Using Quantum ESPRESSO with PBE, we calculated the minimum direct gaps of 8 crystals that contain boron, and the results are collected in the table. Values of mean atomic mass follow from the formula alone.

| crystal | minimum direct gap (eV) | mean atomic mass (u) |
|---|---|---|
| BN (rock salt) | 5.8 | 12.4 |
| AgBO2 (I-42d) | 1.6 | 37.7 |
| LaY3B4O12 (R32) | 3.9 | 32.0 |
| GaBSbP (R3m) | 1.1 | 58.3 |
| Cd4B3SbO10 (Cm) | 2.7 | 42.4 |
| B3Sb2As (P3m1) | 0.6 | 58.5 |
| AlB3N4 (P3m1) | 5.0 | 14.4 |
| NbBO4 (I4_1/amd) | 2.6 | 28.0 |

Minimum direct gap and mean atomic mass tend to move in opposite directions here: where the minimum direct gap is larger, the mean atomic mass is usually lower. LaY3B4O12 and NbBO4 run against this tendency: LaY3B4O12 has the larger minimum direct gap of the two (3.9 eV against 2.6 eV), yet its mean atomic mass is higher (32.0 u against 28.0 u). Splitting the table, the 3 crystals that contain antimony average 1.5 eV in minimum direct gap, while the others average 3.8 eV.